Table of formation energy and volume per atom for crystals that contain arsenic

Calculations with LDA in GPAW supplied the formation energy and volume per atom of the 11 crystals that contain arsenic shown in the table.

\begin{tabular}{lrrr}
\hline
crystal & structure & formation energy (eV/atom) & volume per atom (Å³) \\
\hline
InB2As2P & P3m1 & 0.13 & 16.62 \\
Al2In4B2Sb3As5 & Amm2 & 0.01 & 23.94 \\
In3SbAsP & Imm2 & -0.15 & 28.16 \\
AlGaIn2Sb2As2 & Pmm2 & -0.17 & 27.50 \\
AlIn3As4 & P-43m & -0.27 & 25.91 \\
NiAs2 & Pa-3 & -0.31 & 15.13 \\
Cu3AsS4 & Pmn2\_1 & -0.32 & 17.27 \\
In2CuAsSe2 & I-4m2 & -0.33 & 24.58 \\
Ga2AsP & Ima2 & -0.34 & 21.16 \\
AlGaAsP & Pmc2\_1 & -0.43 & 21.18 \\
Ba2AgAuAs2 & P-6m2 & -0.88 & 26.01 \\
\hline
\end{tabular}

In these crystals, the volume per atom and the formation energy do not appear to be related in any clear way. The volume per atom hardly distinguishes AlIn3As4 from Ba2AgAuAs2, at 25.91 Å³ and 26.01 Å³, whereas the formation energy differs clearly: -0.27 eV/atom against -0.88 eV/atom.